The table holds calculated formation energy and band gap for 14 crystals of space group Pm that contain selenium. The method was PBE+D3(BJ), and the program was CP2K. The mean atomic mass needs no calculation of the crystal. The formula is enough.

```
crystal         formation energy (eV/atom)  band gap (eV)  mean atomic mass (u)
GaInSe2                            −0.5287           0.40                    86
Sb4Te4SeS                          −0.1619           0.28                   111
Bi4Sb4TeSe5S6                      −0.2912           0.33                   102
Bi4Sb4Te3Se3S6                     −0.2524           0.18                   107
InSb3Te5Se                         −0.1855           0.00                   120
Hg4Te2SeS                          −0.1108           0.00                   146
Sn4TeSe2S5                         −0.3839           0.00                    77
Zn4Te2SeS                          −0.5286           0.34                    78
In4SeS3                            −0.6132           0.59                    79
Bi4Sb4Te5SeS6                      −0.2218           0.47                   112
Sn4Se3S5                           −0.4279           0.39                    73
Cd4TeSeS2                          −0.5328           0.26                    90
BiSb3Te2Se4                        −0.2055           0.20                   115
Sn4Te2SeS5                         −0.3412           0.00                    81
```

As a rule, the formation energy is higher in the crystals whose mean atomic mass is higher. The rule is not strict. Cd4TeSeS2 has a higher mean atomic mass than Sn4TeSe2S5 (90 u against 77 u). Yet its formation energy is lower: −0.5328 eV/atom against −0.3839 eV/atom. Of all the crystals, Hg4Te2SeS has the highest formation energy. It is −0.1108 eV/atom. At the other end stands In4SeS3, with −0.6132 eV/atom.